Crystals that contain oxygen: density and volume per atom

For 10 crystals that contain oxygen, we worked out the density and volume per atom. The method was PBE, and the program was VASP 6.6.1. The table shows the values. The mean atomic mass is not a calculated result. It follows from the formula.

```
crystal           density (g/cm³)  mean atomic mass (u)  volume per atom (Å³)
PbO2 (Cmc2_1)                9.96                    80                 13.30
In2O3 (Ia-3)                 6.76                    56                 13.63
Mg2O (P-62m)                 2.62                    22                 13.67
Zn4SeO3 (Cm)                 5.49                    49                 14.70
SiO2 (P4_122)                2.26                    20                 14.74
Ga2SnO4 (P6_322)             4.97                    46                 15.39
LiTa4O (F-43m)              10.81                   124                 19.11
MgO (P4_132)                 1.71                    20                 19.55
Ge4Sb2O (I4/mmm)             5.71                    79                 22.86
BiO (P6/mmm)                 8.04                   112                 23.24
```

There is no clear trend between volume per atom and mean atomic mass in this set of crystals.